Table of computed gap between filled and empty levels and maximum atomic spin moment for point defects in crystals that contain strontium

This table collects the calculated gap between filled and empty levels and maximum atomic spin moment of 7 point defects in crystals that contain strontium. ABINIT serves for all calculations, which use PBE.

| crystal | crystal structure | defect | gap between filled and empty levels (eV) | max. spin moment of an atom (μB) |
|---|---|---|---|---|
| SrCaF4 | P4/mmm | Bi-doped, cell of 24 atoms | 0.8 | 0.335 |
| Sr2SnS4 | Ama2 | Sr vacancy (6-fold site), cell of 27 atoms | 0.2 | 0.287 |
| SrBr2 | Pnma | Br vacancy (3-fold site), cell of 23 atoms | 0.2 | 0.025 |
| BaSrTi2O6 | Imm2 | V-doped, cell of 40 atoms | 0.0 | 0.769 |
| Sr2Li2Mg2O5 | P-3m1 | Sr vacancy, cell of 32 atoms | 0.0 | 0.187 |
| BaSrF4 | R-3m | K-doped, cell of 24 atoms | 0.0 | 0.109 |
| BaSr2P2O8 | R-3m | P vacancy, cell of 25 atoms | 0.0 | 0.210 |

The largest maximum atomic spin moment belongs to V-doped BaSrTi2O6 (0.769 μB) and the smallest maximum atomic spin moment to the Br vacancy in SrBr2 (0.025 μB). The maximum atomic spin moment and the gap between filled and empty levels show no clear relation in this table.